Densities of states near the Fermi level of crystals that contain zinc

We calculated the densities of states near the Fermi level of 10 crystals that contain zinc with AM05, running the calculations in SIESTA 5.4.2. The table gathers the results. The structures used here were relaxed beforehand with PBEsol, another method. The mean atomic mass was not calculated in the usual sense. You can get it from the formula alone.

| crystal | structure | DOS within 0.2 eV of the Fermi level (states/eV per atom) | mean atomic mass (u) |
|---|---|---|---|
| ZnAl2O4 | I4/mmm | 0.094 | 26 |
| ZnCdSi | Fmmm | 0.424 | 69 |
| ScZnCu | Cmcm | 0.561 | 58 |
| ZrZnNi4 | F-43m | 0.611 | 65 |
| ZnCo3Ni3Pd | P4mm | 1.207 | 66 |
| ScZnNi | Cmcm | 0.606 | 56 |
| ScZnAu | Cmcm | 0.406 | 102 |
| ScZnPt | Cmcm | 0.496 | 102 |
| ZnIn2O4 | I4/mmm | 0.089 | 51 |
| ScZnPd | Cmcm | 0.595 | 72 |

Start by finding the ends of the range. ZnCo3Ni3Pd has the highest density of states near the Fermi level in the table, 1.207 states/eV per atom, and ZnIn2O4 has the lowest density of states near the Fermi level, 0.089 states/eV per atom. For mean atomic mass and density of states near the Fermi level, this table shows no clear relation. In ScZnNi 0.606 states/eV per atom, ScZnPd 0.595 states/eV per atom, ScZnPt 0.496 states/eV per atom, a single element is replaced by the next one down its group each time, and the density of states near the Fermi level goes down with each replacement.